We begin with a table of 6 crystals of two elements. It shows the elastic constant C33, elastic constant C44 and minimum optical phonon frequency of each crystal, calculated in SevenNet with SevenNet-l3i5.

```json
[
  {"crystal": "InNi3", "structure": "I4/mmm", "C33 (GPa)": 171, "C44 (GPa)": 79.4, "min. optical phonon at Γ (cm⁻¹)": 126.2},
  {"crystal": "Co5Pd", "structure": "P-6m2", "C33 (GPa)": 362, "C44 (GPa)": 61.6, "min. optical phonon at Γ (cm⁻¹)": 56.8},
  {"crystal": "NiAg", "structure": "R-3m", "C33 (GPa)": 200, "C44 (GPa)": 38.8, "min. optical phonon at Γ (cm⁻¹)": 101.0},
  {"crystal": "Al5Ni", "structure": "I4/mcm", "C33 (GPa)": 181, "C44 (GPa)": 28.5, "min. optical phonon at Γ (cm⁻¹)": 105.3},
  {"crystal": "Al4Co", "structure": "R-3m", "C33 (GPa)": 163, "C44 (GPa)": 21.4, "min. optical phonon at Γ (cm⁻¹)": 59.2},
  {"crystal": "Cu5Sn3", "structure": "P-6m2", "C33 (GPa)": 130, "C44 (GPa)": 0.1, "min. optical phonon at Γ (cm⁻¹)": -31.8}
]
```

Among these crystals, the elastic constant C44 is highest for InNi3 and lowest for Cu5Sn3, with values of 79.4 GPa and 0.1 GPa respectively. There is a general tendency for the elastic constant C44 to be higher where the elastic constant C33 is higher. The trend does not hold for NiAg and InNi3. Although the elastic constant C33 of NiAg is higher (200 GPa compared with 171 GPa), its elastic constant C44 of 38.8 GPa is lower than the 79.4 GPa of InNi3. The table lists phonon frequencies, and by convention an imaginary frequency is written as a negative number. When one appears, we conclude that the structure, in this form, is not stable.